The minimum optical phonon frequency and Debye temperature given here for 13 crystals with the antifluorite structure were calculated, with PBEsol as the method and GPAW 26.7.0 as the code.

| crystal | min. optical phonon at Γ (cm⁻¹) | elastic Debye temperature (K) |
|---|---|---|
| K2Se | 121.66 | 192.33 |
| Zn2Ge | 128.92 | 197.20 |
| In2Pt | 139.21 | 202.08 |
| Mg2Pb | 174.41 | 233.19 |
| Mg2Pt | 201.92 | 244.60 |
| Al2Pt | 238.63 | 293.95 |
| Al2Au | 230.38 | 296.37 |
| Al2Ru | 263.34 | 373.95 |
| Li2Se | 288.91 | 380.73 |
| Al2Ni | 278.64 | 490.81 |
| Mg2Si | 261.22 | 569.28 |
| Li2S | 338.01 | 588.89 |
| Co2P | 308.23 | 591.06 |

The minimum optical phonon frequency ranges from 121.66 cm⁻¹ for K2Se to 338.01 cm⁻¹ for Li2S. The Debye temperature and the minimum optical phonon frequency broadly follow each other in this table: where one is higher, the other is mostly higher. An example that does not fit is Mg2Si, whose Debye temperature (569.28 K) is higher than that of Li2Se (380.73 K), although its minimum optical phonon frequency (261.22 cm⁻¹) is lower than that of Li2Se (288.91 cm⁻¹).